Table of crystals of space group Pnma with computed maximum atomic spin moment and volume per atom

Here we have 10 crystals of space group Pnma. Their maximum atomic spin moment and volume per atom were computed with PBE, using VASP 6.6.1.

```
crystal     max. spin moment of an atom (μB)  volume per atom (Å³)
VNiB2                                    0.0                  8.71
HfNiSi                                   0.0                 14.64
LaGaFe5                                  2.4                 15.04
MnGeP3                                   2.1                 16.44
LaFeCu4Sn                                2.6                 16.69
LuNiGe                                   0.0                 16.89
YAl3Ni                                   0.0                 17.55
VGeP3                                    1.7                 18.07
LuNiSn                                   0.0                 19.49
La2Zn2CoRh                               0.0                 20.23
```

At one end of the volume per atom range we find La2Zn2CoRh with 20.23 Å³, and at the other end VNiB2 with 8.71 Å³. There is no obvious pattern linking the volume per atom to the maximum atomic spin moment in these results. The volume per atom hardly separates LaFeCu4Sn (16.69 Å³) from LuNiGe (16.89 Å³), while the maximum atomic spin moment does: 2.6 μB for LaFeCu4Sn, 0.0 μB for LuNiGe.